**Calculated formation energy, elastic constant C33 and minimum optical phonon frequency of crystals of space group I4/mmm**

Below, 12 crystals of space group I4/mmm are compared by their formation energy, elastic constant C33 and minimum optical phonon frequency, each calculated with SevenNet-l3i5 as implemented in SevenNet 0.13.0.

<table>
<tr><th>crystal</th><th>formation energy (eV/atom)</th><th>C33 (GPa)</th><th>min. optical phonon at Γ (cm⁻¹)</th></tr>
<tr><td>Li4CuF5</td><td>−2.519</td><td>77.2</td><td>−119</td></tr>
<tr><td>Cs2RbF3</td><td>−2.681</td><td>36.2</td><td>38</td></tr>
<tr><td>Cd4CBr4</td><td>−0.165</td><td>81.5</td><td>23</td></tr>
<tr><td>NaLi2F3</td><td>−2.848</td><td>99.1</td><td>56</td></tr>
<tr><td>MnNi2</td><td>−0.090</td><td>358.7</td><td>179</td></tr>
<tr><td>Ni2RuSi6</td><td>−0.409</td><td>205.5</td><td>111</td></tr>
<tr><td>Pd2BC2</td><td>0.782</td><td>253.2</td><td>29</td></tr>
<tr><td>FeNi2</td><td>−0.063</td><td>296.0</td><td>159</td></tr>
<tr><td>Zr3C2N</td><td>−1.195</td><td>457.4</td><td>150</td></tr>
<tr><td>HfTa2C3</td><td>−0.778</td><td>608.6</td><td>103</td></tr>
<tr><td>Ag2BC2</td><td>1.165</td><td>126.5</td><td>36</td></tr>
<tr><td>Nb2S5</td><td>−0.500</td><td>74.8</td><td>−93</td></tr>
</table>

There is a general trend for the minimum optical phonon frequency to be higher where the elastic constant C33 is higher. Cd4CBr4 does not fit this tendency: its elastic constant C33 is higher than that of Cs2RbF3 (81.5 GPa against 36.2 GPa), yet its minimum optical phonon frequency is lower (23 cm⁻¹ against 38 cm⁻¹). Of the crystals in the table, 3 contain fluorine. Their mean elastic constant C33 is 70.8 GPa, against 273.6 GPa for the others.

Negative values in the phonon frequencies should be read as imaginary frequencies. Where they appear, the structure is not stable in this form.